Below are ionisation energy and band gap of 7 films that contain lithium. None of the values is measured. They were computed in VASP with HSE03. The geometries are PBE-relaxed.

```
crystal          crystal structure                     film  ionisation energy (eV)  band gap (eV)
Li3AgBrCl3(100)               I4mm                   12.9 Å                    6.63            3.8
LiCuHBr(11-20)                 R3m                    7.5 Å                    6.02            3.7
Li2S(111)             antifluorite                   13.2 Å                    5.23            4.2
Li2Te(111)                       –  11 Å, Li at the surface                    5.01            3.4
Li3As(110)                   Fm-3m                   19.5 Å                    4.25            1.6
Li3Bi(0001)                      –   8 Å, Li at the surface                    3.30            1.3
NaLi2Bi(0001)                    –   8 Å, Na at the surface                    2.13            0.4
```

The trend is positive. A higher ionisation energy usually comes with a larger band gap. Compare Li3AgBrCl3(100) with Li2S(111). The ionisation energy of Li3AgBrCl3(100) is higher, at 6.63 eV against 5.23 eV. The band gap of Li3AgBrCl3(100) is smaller, at 3.8 eV against 4.2 eV. This breaks the trend. No crystal here exceeds Li3AgBrCl3(100) in ionisation energy, at 6.63 eV. None falls below NaLi2Bi(0001), at 2.13 eV.